PBEsol calculations in the unnamed code give the gap between filled and empty levels and maximum atomic spin moment of the 8 point defects in crystals that contain beryllium listed here.

```
crystal     crystal structure                                            defect  gap between filled and empty levels (eV)  max. spin moment of an atom (μB)
Be4CdSe2S3                R3m  Be-on-S antisite (site 1 of 3), cell of 40 atoms                                     0.000                             0.342
BeSe              zinc blende                        Ge-doped, cell of 54 atoms                                     0.000                             0.419
BeAg2SnSe4                I-4                        Cl-doped, cell of 32 atoms                                     0.000                             0.156
CsBe2BO3F2                R32                         N-doped, cell of 36 atoms                                     1.342                             0.398
BeTeO4                    I-4                      Te vacancy, cell of 29 atoms                                     1.003                             0.296
BeO                  wurtzite        middle pair of P dopants, cell of 32 atoms                                     0.498                             0.311
BeS               zinc blende                        Si-doped, cell of 54 atoms                                     0.000                             0.477
KBe2BO3F2                 R32                       B vacancy, cell of 35 atoms                                     0.132                             0.746
```

The B vacancy in KBe2BO3F2 has the largest maximum atomic spin moment, 0.746 μB, and Cl-doped BeAg2SnSe4 the smallest, 0.156 μB. Across this table, gap between filled and empty levels and maximum atomic spin moment are not clearly related.